**A table of aluminium vacancies with their maximum shift of a host atom and density of states near the Fermi level**

For 10 aluminium vacancies, the table gives the maximum shift of a host atom and density of states near the Fermi level. These are calculated values, obtained with PBEsol in VASP.

| crystal | crystal structure | defect | max. shift of a host atom (Å) | DOS within 0.4 eV of the Fermi level (states/eV per atom) |
|---|---|---|---|---|
| Al2Pt | antifluorite | Al vacancy, cell of 23 atoms | 0.06 | 0.42 |
| TaNbAl12Mo2 | Pmmm | Al vacancy (site 1 of 6), cell of 31 atoms | 0.07 | 0.23 |
| Al5Ag3 | Amm2 | Al vacancy (site 1 of 4), cell of 31 atoms | 0.09 | 0.33 |
| Al3Pt2 | P-3m1 | Al vacancy (11-fold site), cell of 29 atoms | 0.17 | 0.26 |
| Al2Cu | Pmmm | Al vacancy (next to 8 Al and 4 Cu), cell of 35 atoms | 0.22 | 0.34 |
| AlRu | CsCl type | Al vacancy, cell of 31 atoms | 0.07 | 0.85 |
| Al3Ni | Pmmm | Al vacancy (next to 10 Al and 2 Ni), cell of 31 atoms | 0.13 | 0.40 |
| Al6Ag | C2/m | Al vacancy (next to 3 Ag and 9 Al), cell of 27 atoms | 0.11 | 0.42 |
| TiTaAl4 | Amm2 | Al vacancy (site 2 of 4), cell of 35 atoms | 0.11 | 0.45 |
| Al4Ir2Ru2Mo | P3m1 | Al vacancy (next to 1 Ir, 3 Mo and 6 Ru), cell of 35 atoms | 1.11 | 0.62 |

Knowing the density of states near the Fermi level of a crystal in this table tells us little about its maximum shift of a host atom. The maximum shift of a host atom ranges from 0.06 Å for the Al vacancy in Al2Pt up to 1.11 Å for the Al vacancy in Al4Ir2Ru2Mo.